For 10 crystals that contain lithium I calculated the birefringence, static permittivity, volume per atom and density with LDA, using Quantum ESPRESSO, and collected the results below.

| crystal | birefringence, extraordinary less ordinary index | static relative permittivity | volume per atom (Å³) | density (g/cm³) |
|---|---|---|---|---|
| LiAlO2 (R-3m) | -0.053 | 11 | 7.78 | 3.5 |
| LiHO (P4/nmm) | -0.036 | 10 | 7.95 | 1.7 |
| LiNbO3 (R3c) | -0.013 | 39 | 10.16 | 4.8 |
| Li3ClO (Pm-3m) | 0.000 | 15 | 10.74 | 2.2 |
| Li4IBr3 (Pm-3m) | 0.000 | 20 | 20.30 | 4.0 |
| LiCl (rock salt) | 0.000 | 10 | 15.29 | 2.3 |
| LiI (rock salt) | 0.000 | 13 | 24.44 | 4.5 |
| LiF (wurtzite) | 0.007 | 4 | 9.22 | 2.3 |
| Li2TaNbO6 (R3) | 0.021 | 40 | 10.15 | 6.3 |
| LiTaO3 (R3c) | 0.042 | 38 | 10.16 | 7.7 |

- Of all the crystals here, LiF has the lowest static permittivity, 4, and Li2TaNbO6 the highest, 40.
- There is a rough trend. A higher density usually comes with a higher static permittivity.
- Compare LiAlO2 and Li3ClO: LiAlO2 has a density of 3.5 g/cm³ and Li3ClO one of 2.2 g/cm³, so LiAlO2 has the higher density. Its static permittivity is lower, though: 11 for LiAlO2, 15 for Li3ClO.
- Averaged over the 6 crystals that contain oxygen, the static permittivity is 26. For the rest it is 12.